For 10 crystals of three elements, the Debye temperature, effective electron mass and bulk modulus were calculated with PBEsol, using the unnamed code, and are collected in the table below.

| crystal | elastic Debye temperature (K) | electron mass (mₑ) | bulk modulus (GPa) |
|---|---|---|---|
| In4Se3S (Pm) | 202 | 0.172 | 32.2 |
| Al2SbAs (P3m1) | 322 | 0.101 | 60.8 |
| Ba2SrF6 (P-3m1) | 301 | 0.489 | 64.5 |
| BaCaO4 (P2_1/c) | 381 | 0.843 | 81.6 |
| MgMnF6 (Fm-3m) | 514 | 1.448 | 81.6 |
| Ba3Lu2O6 (I4/mmm) | 302 | 1.141 | 97.0 |
| CaMg2N2 (P-3m1) | 712 | 0.217 | 106.9 |
| LuBiO4 (C2/c) | 347 | 0.244 | 143.5 |
| Ga3InN4 (Cm) | 530 | 0.115 | 170.6 |
| LuGaO3 (R-3) | 416 | 0.323 | 183.9 |

Of the crystals in the table, LuGaO3 has the highest bulk modulus (183.9 GPa) and In4Se3S has the lowest bulk modulus (32.2 GPa). On the whole, the Debye temperature and the bulk modulus rise together: where the Debye temperature is higher, the bulk modulus is mostly higher too. The trend does not hold for MgMnF6 and LuBiO4. Although MgMnF6 has the higher Debye temperature, 514 K compared with 347 K, its bulk modulus of 81.6 GPa is lower than that of LuBiO4, 143.5 GPa. The 3 crystals that contain lutetium have a mean bulk modulus of 141.5 GPa. For the others, the mean is 85.5 GPa.